**Table of net spin moment per atom and formation energy for crystals that contain vanadium**

This table gives calculated values of the net spin moment per atom and formation energy for 8 crystals that contain vanadium, obtained with PBE in VASP.

```
crystal	net moment per atom (μB)	formation energy (eV/atom)
V3BiSb (R-3m)	0.0	-0.01
VIr4B2P (I4/mcm)	0.1	-0.16
V2B2C (Cmcm)	0.0	-0.29
VMnGaCo (P-43m)	0.0	-0.30
V2Cr3P3C (P6_3/mcm)	0.0	-0.43
ScV2Ru5B2 (Cmmm)	0.0	-0.47
VFe2P2 (Pbcm)	0.3	-0.55
Sc2VSi2 (C2/m)	0.0	-0.65
```

The formation energy is highest for V3BiSb (-0.01 eV/atom) and lowest for Sc2VSi2 (-0.65 eV/atom). Knowing the net spin moment per atom of a crystal in this table does not allow a useful estimate of its formation energy.